### Crystals that contain oxygen: volume per atom and density from calculations

For 10 crystals that contain oxygen we calculated the volume per atom and density with rigid-ion Morse in LAMMPS 22 Jul 2025, and the table collects the results. The column with the mean atomic mass needs no calculation at all. You can read it off the formula.

```
crystal       structure  volume per atom (Å³)  density (g/cm³)  mean atomic mass (u)
ScAl3O6             R32                  9.28              4.0                 22.19
LiFeO2         I4_1/amd                  8.39              4.7                 23.70
Si3GeO8             R3m                 17.94              2.2                 23.74
Ti3GeO8            Immm                 10.19              4.7                 28.69
Mg2Zn2SiGeO8       Imm2                  9.88              4.9                 29.15
SiGe3O8            Imm2                  9.15              5.7                 31.16
Si2GeSnO8          P2/m                  9.45              5.5                 31.29
ZrGeO4            P-4m2                 10.89              5.8                 37.98
Sr2ZrGeO6         Fm-3m                 12.65              5.7                 43.51
Ba2Zr2Ge3O12        R-3                 12.55              6.0                 45.63
```

- Of all the crystals here, Ba2Zr2Ge3O12 has the highest density, at 6.0 g/cm³, and Si3GeO8 has the lowest, at 2.2 g/cm³.
- As a rough pattern, crystals with a higher density also tend to have a higher mean atomic mass, though not every pair follows it.
- One pair that breaks the pattern is ScAl3O6 and Si3GeO8. The density of ScAl3O6 is 4.0 g/cm³ and that of Si3GeO8 is 2.2 g/cm³, yet the mean atomic mass of ScAl3O6, 22.19 u, is lower than the 23.74 u of Si3GeO8.
- The volume per atom of Si3GeO8 is 17.94 Å³, against 9.28 Å³ for ScAl3O6. That is why Si3GeO8 is less dense even though its atoms are heavier, since density is mean atomic mass divided by volume per atom.
- For the 3 crystals that contain zirconium, the density averages 5.8 g/cm³, compared with 4.5 g/cm³ for the remaining ones.